I used MACE with MACE-MPA-0+D3(BJ) to calculate the formation energy and density of the 8 crystals that contain sulfur in this table.

```
crystal      structure  formation energy (eV/atom)  density (g/cm³)
TiS5              Cmcm                     -0.6831             2.81
Zn3Se2S         Cmc2_1                     -0.7413             4.91
ZnHgS2            P3m1                     -0.5022             6.07
Hf4Se3S5            Cm                     -1.5855             6.85
HfPtS4            P2/m                     -0.9695             6.97
Cs2Pt3Se2S2       Fmm2                     -0.7234             7.44
Pt2SeS3           P3m1                     -0.4194             7.96
W2SeS3           P-6m2                     -0.8544             8.10
```

- There is no clear tendency linking density and formation energy among these entries.
- Pt2SeS3 has the highest formation energy in the table, -0.4194 eV/atom, and Hf4Se3S5 has the lowest formation energy, -1.5855 eV/atom.
- The density is almost equal for Hf4Se3S5 and HfPtS4, 6.85 g/cm³ against 6.97 g/cm³, yet the formation energy differs clearly, -1.5855 eV/atom against -0.9695 eV/atom.